The band gap and volume per atom of 15 crystals that contain yttrium were computed with SIESTA 5.4.2, using PW91, and are shown in the following table.

| crystal | structure | band gap (eV) | volume per atom (Å³) |
|---|---|---|---|
| CsYCdN2 | P-4m2 | 0.2 | 25.0 |
| YScPt2Bi2 | P-4m2 | 0.0 | 24.5 |
| YZn | CsCl type | 0.0 | 22.5 |
| YRh | CsCl type | 0.0 | 20.1 |
| YCu5 | P6/mmm | 0.0 | 14.9 |
| Y2O3 | P-3m1 | 4.1 | 13.8 |
| YIn3N4 | R-3m | 0.4 | 13.7 |
| YVO4 | I4_1/amd | 2.9 | 13.6 |
| YScAl2N4 | Pm | 2.3 | 13.5 |
| Y2TaNbO8 | C2 | 3.5 | 12.5 |
| YTaO4 | P2/c | 4.0 | 12.5 |
| YPO4 | I4_1/amd | 5.8 | 12.2 |
| YAl2InN4 | Cmmm | 0.8 | 11.7 |
| YAlO3 | R-3c | 5.0 | 10.4 |
| YAl3N4 | R-3m | 0.5 | 10.1 |

Of the crystals in the table, CsYCdN2 has the largest volume per atom (25.0 Å³) and YAl3N4 the smallest (10.1 Å³). As a rule, the band gap is smaller where the volume per atom is larger, though the rule is not strict. Compare Y2O3 with YAl3N4. The volume per atom of Y2O3 is larger (13.8 Å³ against 10.1 Å³), while its band gap is larger (4.1 eV against 0.5 eV), contrary to the tendency. The 4 crystals that contain aluminium have a mean volume per atom of 11.4 Å³. For the others, the mean is 16.8 Å³.

A word of caution: some of the crystals listed here exist only on paper, and calculations of this kind do not show whether all of them can be made.